The lattice parameter c and density given here for 6 crystals of space group Pmm2 that contain tantalum came from vdW-DF-cx calculations run in SIESTA 5.4.2.

```json
[
  {"crystal": "Ti2TaMoSi4", "c (Å)": 4.8702, "density (g/cm³)": 6.733},
  {"crystal": "Ta5NbPtIr", "c (Å)": 5.1183, "density (g/cm³)": 16.987},
  {"crystal": "TaPb2SbO6", "c (Å)": 5.0329, "density (g/cm³)": 8.372},
  {"crystal": "TaPb2BiO6", "c (Å)": 5.3586, "density (g/cm³)": 8.864},
  {"crystal": "La2ScTa", "c (Å)": 5.8636, "density (g/cm³)": 8.155},
  {"crystal": "Ta3Zn", "c (Å)": 5.1613, "density (g/cm³)": 14.834}
]
```

In this set, the lattice parameter c did not follow the density in any clear way. At the two ends of the range of lattice parameter c stood La2ScTa with 5.8636 Å and Ti2TaMoSi4 with 4.8702 Å.